The table lists 17 crystals of space group I-4 together with their volume per atom and density, calculated with PET-OMAD-S in UPET 0.3.1. The mean atomic mass is determined by the formula alone and requires no calculation. It should be kept in mind that these calculations say nothing about whether all of the crystals can be made. Several of them exist only on paper.

| crystal | mean atomic mass (u) | volume per atom (Å³) | density (g/cm³) |
|---|---|---|---|
| AlHgBiTe4 | 135.3 | 33.9 | 6.63 |
| Zr2HfTiO8 | 44.7 | 10.8 | 6.86 |
| InPS4 | 45.7 | 24.0 | 3.16 |
| SiGe4SnPb2 | 106.5 | 27.9 | 6.34 |
| Si9Pb | 46.0 | 21.5 | 3.56 |
| CaMgW2S8 | 57.4 | 22.1 | 4.32 |
| VInCd2As4 | 86.3 | 25.9 | 5.53 |
| Mg2SiSnN4 | 31.4 | 12.2 | 4.26 |
| AgAuHgSiSe4 | 106.2 | 25.0 | 7.05 |
| GaCu2BSe4 | 65.4 | 18.9 | 5.74 |
| AlInCu2Se4 | 73.1 | 22.7 | 5.36 |
| Hg2SnSe4 | 119.4 | 27.6 | 7.17 |
| SiGe2SnN4 | 43.5 | 13.8 | 5.23 |
| CuAgHgSiSe4 | 89.5 | 23.5 | 6.33 |
| Cu2ZnSnS4 | 54.9 | 19.4 | 4.70 |
| V4Ge5Sn | 68.6 | 17.6 | 6.48 |
| ZnAu2SnSe4 | 111.7 | 25.5 | 7.29 |

With respect to the density, the extremes are ZnAu2SnSe4 at 7.29 g/cm³ and InPS4 at 3.16 g/cm³. A higher mean atomic mass goes, as a rule, with a higher density. An exception is AlInCu2Se4 compared with Zr2HfTiO8. Although AlInCu2Se4 has the higher mean atomic mass, 73.1 u against 44.7 u, its density of 5.36 g/cm³ is lower than the 6.86 g/cm³ of Zr2HfTiO8. Although the atoms of AlInCu2Se4 are heavier, it is the less dense of the two, because they occupy more room: 22.7 Å³ per atom, against 10.8 Å³ for Zr2HfTiO8. Density being mean atomic mass divided by volume per atom, this accounts for the difference completely. The 3 crystals that contain sulfur have a mean density of 4.06 g/cm³. For the remaining crystals the mean is 5.99 g/cm³.